**Calculated band gap and maximum atomic spin moment for sheets that contain chlorine**

Let's look at 11 sheets that contain chlorine. We use VASP with rVV10 to calculate their band gap and maximum atomic spin moment, and the table sums them up.

```
crystal               form  band gap (eV)  max. spin moment of an atom (μB)
TiGaCl6       single layer          0.311                              0.70
CdNiCl4           2 layers          1.351                              1.48
CoCl2             3 layers          0.491                              2.52
Cr3InCl4O4        2 layers          0.640                              2.85
FeClO         single layer          0.000                              3.41
MnCl3             2 layers          0.368                              3.64
MnCrAl2Cl4O4      2 layers          0.175                              3.72
FeCl3             3 layers          0.317                              3.84
MnNiBr2Cl2    single layer          0.208                              4.40
MnFeCl4           2 layers          0.000                              4.43
MnZnCl4           2 layers          1.670                              4.44
```

The maximum atomic spin moment runs from 0.70 μB for TiGaCl6 up to 4.44 μB for MnZnCl4. Knowing the maximum atomic spin moment of a crystal here tells us little about its band gap. If we split the table, the 5 crystals that contain manganese average 4.13 μB in maximum atomic spin moment, while the rest average 2.47 μB.